# Computed ionisation energy and electron affinity for a set of films that contain silicon

This entry collects ionisation energy and electron affinity for 10 films that contain silicon. The values come from HSE06@PBE calculations carried out in GPAW. Structural relaxation was carried out separately, with PBEsol, before these values were calculated.

```
crystal         crystal structure              film  ionisation energy (eV)  electron affinity (eV)
Mg2SiSnN4(100)                I-4            11.8 Å                     5.9                    5.25
Si2GeN4(100)               P2_1/m            13.5 Å                     7.8                    5.08
SiGeO4(001)                    C2            12.7 Å                     9.6                    4.84
Si3GeC2(100)                   C2             5.0 Å                     4.5                    3.88
LaNbSi2O8(100)              I-4m2            10.3 Å                     8.1                    3.71
SiGe3(10-10)               P6_3mc  13.7 Å, H-capped                     4.7                    3.42
Si3Ge(11-20)                  R3m   9.7 Å, H-capped                     5.0                    3.30
Si5Ge(100)                  I-4m2   3.9 Å, H-capped                     5.5                    2.59
SrCaSi(001)                  Pnma            18.0 Å                     2.7                    2.02
BaSiN2(001)                  Cmce             3.8 Å                     3.7                    1.26
```

Mg2SiSnN4(100) has the largest electron affinity in the table, at 5.25 eV, while BaSiN2(001) has the smallest, at 1.26 eV. There is a broad tendency for the ionisation energy and the electron affinity to rise together, with some exceptions. Si5Ge(100) does not follow this pattern: its ionisation energy is higher than that of Si3GeC2(100) (5.5 eV against 4.5 eV), yet its electron affinity is smaller (2.59 eV against 3.88 eV).